For 10 crystals of space group Cm, the band gap and net spin moment per atom were computed with VASP using r2SCAN+rVV10. The values are collected in the table below. The crystal structures had been relaxed beforehand with r2SCAN. Only the mean atomic mass is independent of the calculations. It is obtained from the formula of each crystal.

| crystal | band gap (eV) | mean atomic mass (u) | net moment per atom (μB) |
|---|---|---|---|
| TiVO4 | 0.547 | 27 | 0.17 |
| ZrTi2VO8 | 0.853 | 30 | 0.08 |
| Ti2NbVO8 | 0.510 | 31 | 0.17 |
| HfTi2VO8 | 0.874 | 38 | 0.08 |
| Ti2TaVO8 | 0.629 | 38 | 0.17 |
| Al4Co2Ni | 0.000 | 41 | 0.22 |
| Al4Co2Pt | 0.000 | 60 | 0.25 |
| CoNi2RhRu | 0.000 | 76 | 1.06 |
| Co2NiRhRu | 0.000 | 76 | 1.15 |
| Co3RhRu | 0.000 | 76 | 1.58 |

Averaged over the 3 crystals that contain ruthenium, the net spin moment per atom is 1.26 μB, whereas the others average 0.16 μB. A larger band gap generally goes along with a smaller net spin moment per atom in this table.